# Crystals that contain tantalum: maximum instantaneous d-shell moment and quasiparticle mass enhancement

We calculated the maximum instantaneous d-shell moment and quasiparticle mass enhancement of 9 crystals that contain tantalum. The method was PBEsol+DMFT, and the program was w2dynamics. The atomic positions and cell shapes were taken from a prior r2SCAN relaxation. The DMFT results are for the paramagnetic state at 600 K.

```
crystal      structure  max. instantaneous moment of a d shell (μB)  mass enhancement
TaPd            P4/nmm                                         0.82             1.008
TaPd            P4/mmm                                         0.82             1.012
Ta3Ru            Fm-3m                                         1.54             1.036
Ta3Nb2          I4/mmm                                         1.74             1.051
TaNbN           P4/nmm                                         1.70             1.064
Ta3MoC4          Pm-3m                                         1.74             1.069
Ti2TaSi4Ge2       C222                                         1.63             1.072
TaVSi2As2         P4mm                                         1.80             1.099
TaV3B4              Cm                                         1.78             1.162
```

Of all crystals listed, TaV3B4 has the largest quasiparticle mass enhancement (1.162). TaPd (P4/nmm) has the smallest quasiparticle mass enhancement (1.008). The quasiparticle mass enhancement generally increases with the maximum instantaneous d-shell moment. This holds for most, though not necessarily all, of the crystals. An example against the trend is Ta3Nb2. Its maximum instantaneous d-shell moment of 1.74 μB exceeds the 1.63 μB of Ti2TaSi4Ge2. Its quasiparticle mass enhancement of 1.051 is nonetheless smaller than that of Ti2TaSi4Ge2, which is 1.072.